The following table gives the band gaps of 9 crystals of space group R3. The values are results of HSEsol calculations carried out in the unnamed plane-wave code. Structural relaxation preceded these calculations and was done with PBE. Only the mean atomic mass is not a computed value. It is given by the formula of each crystal.

```
crystal     mean atomic mass (u)  band gap (eV)
Li7NbO6                    16.96            5.2
Li7SbO6                    19.02            5.2
MgZnSiGeO6                 28.64            5.2
Mg2ZrTiS6                  38.01            2.0
Pd4Te5S3                   96.66            0.0
AlGaIn2O6                  42.23            3.5
VCr2AlO6                   27.79            3.1
Mg2GeSnO6                  33.59            4.6
AlInO3                     37.96            3.8
```

On the whole, the mean atomic mass is lower where the band gap is larger. A departure from this is found for Mg2GeSnO6 and VCr2AlO6. Although the band gap of Mg2GeSnO6 is larger (4.6 eV versus 3.1 eV), its mean atomic mass is higher (33.59 u versus 27.79 u). Calculations of this kind do not show whether all of these crystals can be made, and some of them exist only on paper.